## Computed maximum zone-centre phonon frequency without LO shift, mean nearest-neighbour distance and band gap for crystals that contain strontium

Listed below are 8 crystals that contain strontium together with their maximum zone-centre phonon frequency without LO shift, mean nearest-neighbour distance and band gap, as calculated with PBEsol using VASP 6.6.1.

```
crystal     structure  max. phonon at Γ, no LO shift (cm⁻¹)  mean nearest-neighbour distance (Å)  band gap (eV)
Na2SrCdSb2     Pmc2_1                                 185.8                                 3.07            0.2
SrHfSb2Te2       P4mm                                 153.9                                 3.04            0.0
SrPtSn3          I4mm                                 186.9                                 2.80            0.0
BaSrTa2O6       Fm-3m                                 766.4                                 2.19            0.0
SrLaInO4         I4mm                                 703.9                                 2.17            2.8
SrPt2O6         P-31m                                 640.7                                 2.03            0.0
SrTi2PbO6        Imm2                                 813.7                                 2.02            2.1
SrRu2O6         P-31m                                 652.7                                 1.99            0.0
```

A crystal with a larger mean nearest-neighbour distance usually has a lower maximum zone-centre phonon frequency without LO shift, with some exceptions. The trend does not hold for BaSrTa2O6 and SrPt2O6. Although the mean nearest-neighbour distance of BaSrTa2O6 is larger, at 2.19 Å compared with 2.03 Å, its maximum zone-centre phonon frequency without LO shift is higher: 766.4 cm⁻¹ against 640.7 cm⁻¹.

These calculations leave open whether every crystal listed can be made, and several exist only on paper.